Worked example: band gap, maximum zone-centre phonon frequency without LO shift and minimum optical phonon frequency of crystals that contain silicon

The band gap, maximum zone-centre phonon frequency without LO shift and minimum optical phonon frequency of 6 crystals that contain silicon were calculated with BLYP in SIESTA, and the results are collected in the following table.

| crystal | structure | band gap (eV) | max. phonon at Γ, no LO shift (cm⁻¹) | min. optical phonon at Γ (cm⁻¹) |
|---|---|---|---|---|
| TiSiO4 | Cmmm | 1.06 | 813.10 | 56.8 |
| ZrSiO4 | Cmmm | 1.33 | 796.70 | 147.1 |
| MgSiN2 | R3m | 1.32 | 996.38 | 209.9 |
| V3Si | Pm-3n | 0.00 | 310.80 | 34.9 |
| Si5C3 | P-43m | 0.00 | 659.88 | 264.1 |
| HfSiO4 | Cmmm | 1.76 | 814.84 | 148.7 |

The band gap increases steadily through the series TiSiO4 1.06 eV, ZrSiO4 1.33 eV, HfSiO4 1.76 eV, in which one element descends its group of the periodic table. Broadly speaking, the crystals with a larger band gap are also those with a higher maximum zone-centre phonon frequency without LO shift, though the link is a tendency rather than a rule. One exception is ZrSiO4 compared with TiSiO4. Its band gap of 1.33 eV exceeds the 1.06 eV of TiSiO4, while its maximum zone-centre phonon frequency without LO shift of 796.70 cm⁻¹ is lower than the 813.10 cm⁻¹ of TiSiO4. Averaging the band gap over the 3 crystals that contain oxygen gives 1.38 eV, compared with 0.44 eV for the rest.